Each of the 14 films with (001) faces below was calculated with PBE in VASP, and the table gives the resulting surface energy and density of states near the Fermi level.

| crystal | crystal structure | film | surface energy (J/m²) | DOS within 0.2 eV of the Fermi level (states/eV per atom) |
|---|---|---|---|---|
| Mo(001) | bcc | 4.7 Å | 3.44 | 2.2 |
| Rh(001) | fcc | 5.7 Å | 2.33 | 1.6 |
| Ni3Pd2(001) | C2/m | 10.9 Å | 1.79 | 1.6 |
| Hf2Cu(001) | I4/mmm | 22.3 Å | 2.58 | 1.2 |
| Ta(001) | bcc | 16.6 Å | 2.48 | 1.1 |
| FeCo4(001) | Immm | 12.6 Å | 2.37 | 1.1 |
| ZrNi(001) | Cmcm | 8.0 Å | 1.86 | 1.0 |
| CaC2(001) | Cmcm | 4.8 Å | 1.41 | 0.8 |
| TiGe2(001) | Fddd | 11.0 Å | 1.50 | 0.8 |
| Mg2Cd(001) | Cmcm | 12.6 Å | 0.54 | 0.4 |
| MoP4(001) | C2/c | 5.5 Å | 1.00 | 0.4 |
| PdSb2(001) | Pa-3 | 13.1 Å | 0.53 | 0.3 |
| Cu(001) | fcc | 21.7 Å | 1.43 | 0.3 |
| NiPdGe(001) | P4/nmm | 18.9 Å | 1.01 | 0.2 |

No crystal here has a density of states near the Fermi level above that of Mo(001), which is 2.2 states/eV per atom, and none has one below that of NiPdGe(001), which is 0.2 states/eV per atom. As a tendency, the crystals with the higher surface energies are also those with the higher densities of states near the Fermi level, with some exceptions. This does not hold for Ta(001) against Ni3Pd2(001). With 2.48 J/m² its surface energy is higher than the 1.79 J/m² of Ni3Pd2(001), but its density of states near the Fermi level is lower: 1.1 states/eV per atom compared with 1.6 states/eV per atom. Cu(001) and Mg2Cd(001) likewise do not follow the pattern. Cu(001) has a higher surface energy than Mg2Cd(001) (1.43 J/m² and 0.54 J/m²), while its density of states near the Fermi level is lower, at 0.3 states/eV per atom for Cu(001) and 0.4 states/eV per atom for Mg2Cd(001).